## Table of shear modulus and formation energy for crystals of three elements

Below are shear modulus and formation energy for 8 crystals of three elements. They come from calculations with PET-OMat-S, carried out in UPET 0.3.1.

```
crystal        structure  shear modulus (GPa)  formation energy (eV/atom)
WMo6C7                Cm               232.65                     -0.2071
Ta2NbC3             C2/c               172.99                     -0.6046
Co3Ni4Pt            P2/m                94.91                     -0.0339
Ti2PI              P-6m2                59.83                     -0.6842
Ti4NiP            P4/mcc                54.98                     -0.6274
Co2IrSi6            Immm                54.56                     -0.4459
Si3Ge10Sn3          Imm2                37.02                      0.0538
CaMgGe      half-Heusler                24.68                     -0.4858
```

Of all entries, Si3Ge10Sn3 shows the highest formation energy (0.0538 eV/atom) and Ti2PI the lowest (-0.6842 eV/atom). Shear modulus and formation energy do not appear to be connected in any clear way here.